For 17 crystals of four elements, the effective hole mass, band gap and effective electron mass were computed with revTPSS, using VASP. The results are given in the table. All structures used here were first relaxed with r2SCAN.

| crystal | structure | hole mass (mₑ) | band gap (eV) | electron mass (mₑ) |
|---|---|---|---|---|
| TaNbAl2O8 | Cm | 2.71 | 3.795 | 1.43 |
| Ba3Nb2SnO9 | P6_3/mmc | 0.87 | 1.805 | 1.12 |
| Ba3CaNb2O9 | P6_3/mmc | 2.94 | 3.294 | 1.03 |
| GaPbBO4 | Pnma | 3.00 | 3.263 | 0.71 |
| GaSnBO4 | Pnma | 1.78 | 3.072 | 0.69 |
| Ba3HfTi2O9 | P-3m1 | 1.17 | 2.252 | 0.64 |
| AlInCu2O4 | P2/m | 1.11 | 1.058 | 0.56 |
| KCa4AsO3 | P-6m2 | 2.22 | 1.440 | 0.39 |
| CsCa4AsO3 | P-6m2 | 2.02 | 1.664 | 0.38 |
| Ti2InAgO6 | I-42m | 2.12 | 1.020 | 0.37 |
| YSc2In2N5 | R-3m | 0.41 | 0.706 | 0.35 |
| ZrSi2GeO8 | I-42m | 1.95 | 3.579 | 0.35 |
| NaCa4AsO3 | P-6m2 | 2.41 | 0.993 | 0.34 |
| Rb2Au2I3Cl3 | P1 | 0.20 | 0.388 | 0.15 |
| Mn2Cd4Se3S3 | P3m1 | 0.36 | 0.344 | 0.09 |
| CsSnI2Cl | P4/mmm | 0.05 | 0.444 | 0.09 |
| Ga4In4AsP7 | Pm | 0.16 | 0.982 | 0.07 |

The band gap and the effective electron mass tend to go together in this table: a larger band gap usually comes with a larger effective electron mass. Compare ZrSi2GeO8 with Ba3Nb2SnO9. Although ZrSi2GeO8 has the larger band gap (3.579 eV versus 1.805 eV), its effective electron mass of 0.35 mₑ is smaller than the 1.12 mₑ of Ba3Nb2SnO9. The mean effective electron mass is 1.19 mₑ for the 3 crystals that contain niobium and 0.37 mₑ for all others. TaNbAl2O8 has the largest effective electron mass in the table (1.43 mₑ), and Ga4In4AsP7 the smallest (0.07 mₑ).